# Maximum atomic spin moment and maximum gap near the Fermi level of bismuth-doped crystals

The following table collects the maximum atomic spin moment and maximum gap near the Fermi level for 12 bismuth-doped crystals. Every entry comes from a calculation with HSE06 in VASP. Before these calculations, the crystal structures had been relaxed with PBEsol.

```
crystal       crystal structure                                                                defect  max. spin moment of an atom (μB)  max. gap near the Fermi level (eV)
GaTe                          –                                     Bi-doped, sheet, cell of 36 atoms                             0.182                               1.640
Si5GeN8                     I-4                                            Bi-doped, cell of 28 atoms                             0.157                               1.565
Sc2Ge2O7                   C2/m                                            Bi-doped, cell of 33 atoms                             0.229                               2.643
MnCr2O4                  spinel                                            Bi-doped, cell of 28 atoms                             4.452                               2.534
CdTe                zinc blende                                            Bi-doped, cell of 32 atoms                             0.210                               0.895
MnO                        R-3m  Bi-doped, −3.6% biaxial strain in the (0001) plane, cell of 28 atoms                             4.518                               2.545
MnGeO3                      R-3                                            Bi-doped, cell of 40 atoms                             4.545                               2.267
ZnTe                   wurtzite                                            Bi-doped, cell of 36 atoms                             0.284                               1.626
Zn3Cd2Te2Se3                R3m                                            Bi-doped, cell of 30 atoms                             0.236                               0.777
ZrO2                       Ccce     Bi-doped, +2% biaxial strain in the (110) plane, cell of 24 atoms                             0.204                               3.505
ZrHfGe2O8                   I-4                                            Bi-doped, cell of 24 atoms                             0.158                               2.570
PbI2                          –                                     Bi-doped, sheet, cell of 36 atoms                             0.345                               2.582
```

Of all the crystals listed, Bi-doped MnGeO3 has the largest maximum atomic spin moment, 4.545 μB, while Bi-doped Si5GeN8 has the smallest, 0.157 μB. If we sort the crystals by maximum gap near the Fermi level, the maximum atomic spin moment values come out in no recognisable order.